### Density of states near the Fermi level, mean nearest-neighbour distance, density and formation energy of crystals of space group Amm2 that contain tin

Let me start with what is in the table: 14 crystals of space group Amm2 that contain tin and their density of states near the Fermi level, mean nearest-neighbour distance, density and formation energy, each value from a VASP 6.6.1 calculation with PBE.

| crystal | DOS within 0.2 eV of the Fermi level (states/eV per atom) | mean nearest-neighbour distance (Å) | density (g/cm³) | formation energy (eV/atom) |
|---|---|---|---|---|
| Ni2CuSn | 0.63 | 2.58 | 9.239 | -0.12 |
| Y2GaSn2Sb | 0.40 | 3.02 | 6.469 | -0.56 |
| Y2GaSn2As | 0.42 | 2.98 | 6.402 | -0.62 |
| Ni2Cu3AgSn2 | 0.46 | 2.64 | 9.153 | -0.01 |
| Ag2AuSn | 0.29 | 2.97 | 11.327 | -0.05 |
| Au4SnPbP4 | 0.34 | 2.41 | 9.636 | -0.16 |
| Zn3TlPt3Sn | 0.28 | 2.62 | 12.904 | -0.19 |
| Y2GaSn2Bi | 0.40 | 3.04 | 7.179 | -0.50 |
| ZrCo2SnH6 | 0.47 | 1.73 | 6.272 | -0.05 |
| Mn5NiGeSn | 0.85 | 2.51 | 8.428 | 0.02 |
| Mn3CuAu2Sn2 | 0.74 | 2.79 | 10.513 | 0.10 |
| La2CdSn | 1.34 | 3.18 | 6.505 | -0.55 |
| Si2Ge3Sn2C | 0.27 | 2.28 | 4.868 | 0.35 |
| Cu2AuSn | 0.29 | 2.71 | 11.098 | 0.00 |

As for density of states near the Fermi level and density, I can't see a clear link between them in these numbers. If we look down the density of states near the Fermi level column, La2CdSn has the highest density of states near the Fermi level, 1.34 states/eV per atom, while Si2Ge3Sn2C has the lowest density of states near the Fermi level, 0.27 states/eV per atom.